For 13 crystals that contain sulfur, the table gives volume per atom and density as calculated with rev-vdW-DF2 in Quantum ESPRESSO 7.5. The mean atomic mass needs no calculation of the crystal, since the formula fixes it.

| crystal | volume per atom (Å³) | mean atomic mass (u) | density (g/cm³) |
|---|---|---|---|
| Pb2SeS (R-3m) | 27.9 | 131.36 | 7.8 |
| HgS (P3_121) | 21.3 | 116.33 | 9.1 |
| W4TeSe4S3 (P3m1) | 20.2 | 106.25 | 8.7 |
| LuSBr (Pmmn) | 27.6 | 95.64 | 5.8 |
| W2SeS3 (Cm) | 18.6 | 90.47 | 8.1 |
| Ge4Te3S (Pm) | 26.4 | 88.17 | 5.5 |
| Zr2Se3S (P3m1) | 24.6 | 75.24 | 5.1 |
| CoBiS3 (C2/m) | 21.7 | 72.82 | 5.6 |
| GeSnS2 (P4mm) | 23.3 | 63.86 | 4.6 |
| Cu3Se2S (P4/nmm) | 18.0 | 63.44 | 5.8 |
| Zr2WSnS8 (P3m1) | 21.3 | 61.79 | 4.8 |
| Fe3Se2S (P4/nmm) | 17.3 | 59.59 | 5.7 |
| GaS (R-3m) | 21.8 | 50.89 | 3.9 |

At the top of the range, HgS reaches a density of 9.1 g/cm³. At the bottom stands GaS with 3.9 g/cm³. As a rule, a higher density goes with a higher mean atomic mass in this table. Compare Cu3Se2S with Ge4Te3S: Cu3Se2S has the higher density, 5.8 g/cm³ against 5.5 g/cm³, and still its mean atomic mass (63.44 u) is lower than that of Ge4Te3S (88.17 u). Why is Ge4Te3S less dense than Cu3Se2S despite its heavier atoms? Its volume per atom is 26.4 Å³, against 18.0 Å³ for Cu3Se2S, and since density is mean atomic mass over volume per atom, this larger volume is the reason. The same kind of exception occurs for Fe3Se2S against Zr2Se3S. With 5.7 g/cm³, Fe3Se2S has the higher density of the two (5.1 g/cm³ for Zr2Se3S), while its mean atomic mass of 59.59 u is lower than the 75.24 u of Zr2Se3S. Density equals mean atomic mass divided by volume per atom. The atoms of Zr2Se3S are heavier, but each takes up 24.6 Å³ against 17.3 Å³ in Fe3Se2S, which makes Zr2Se3S the less dense of the two. For LuSBr and Fe3Se2S, similar values of density, 5.8 g/cm³ and 5.7 g/cm³, come with distinct values of mean atomic mass, 95.64 u and 59.59 u.